## Table of band gaps for crystals that contain oxygen

For 10 crystals that contain oxygen, the band gaps were calculated with SCAN using VASP 6.6.1, and the results are given below. These calculations start from structures relaxed with another method, r2SCAN. Values of mean atomic mass follow from each formula and are not outputs of the calculations.

```
crystal,mean atomic mass (u),band gap (eV)
ZrHfSi2O8 (Pm),37.82,4.77
Ba2CaSn3O9 (P-3m1),54.32,1.75
TaWO4 (Pmmm),71.46,0.00
Bi4TeSeO4 (Cmmm),110.65,0.29
Ba2PbO4 (Pbam),77.98,1.53
CoPtO2 (R-3m),71.50,0.00
MnAl2O4 (spinel),24.70,2.52
Si2CO6 (C222),18.24,6.60
HfVO4 (Pc),48.90,0.53
SiGeO4 (P321),27.45,4.55
```

For the 3 crystals that contain silicon, the mean band gap comes to 5.31 eV. The remaining crystals average 0.95 eV. Where the mean atomic mass is higher, the band gap is usually smaller. Compare ZrHfSi2O8 and MnAl2O4: the mean atomic mass is 37.82 u for ZrHfSi2O8 and 24.70 u for MnAl2O4, yet the band gap of ZrHfSi2O8, 4.77 eV, is larger than that of MnAl2O4, 2.52 eV.